## Crystals that contain cadmium and their volume per atom, band gap and formation energy

The table below lists the volume per atom, band gap and formation energy of 11 crystals that contain cadmium, as calculated with HSE06 in the unnamed code.

```
crystal              volume per atom (Å³)  band gap (eV)  formation energy (eV/atom)
Ba4CdO5 (I4/m)                       19.4            3.5                      -2.197
MgCd2Se3 (Cc)                        28.1            2.2                      -0.982
CdSnSe2 (P4/mmm)                     25.0            0.0                      -0.486
ZnCd5Se6 (C2)                        24.8            0.9                      -0.655
MgCd4Te5 (R3m)                       35.0            1.7                      -0.688
Mn3Cd2Re3Ge4 (Cmmm)                  18.0            0.0                       0.218
CdSnAsP (R3m)                        27.2            0.0                      -0.136
Cd8CuPt3 (Pm-3m)                     21.7            0.0                      -0.202
CdGeSe2 (P4/mmm)                     22.5            0.0                      -0.380
ZnCd3Hg2O6 (Cm)                      14.4            1.5                      -0.831
Zn3CdHg2O6 (Cm)                      13.0            1.8                      -0.930
```

Among the crystals in the table, MgCd4Te5 has the largest volume per atom, at 35.0 Å³, while Zn3CdHg2O6 has the smallest, at 13.0 Å³. No clear relation between the volume per atom and the formation energy appears in this table. Averaged over the 3 crystals that contain oxygen, the volume per atom is 15.6 Å³. For the remaining crystals the average is 25.3 Å³.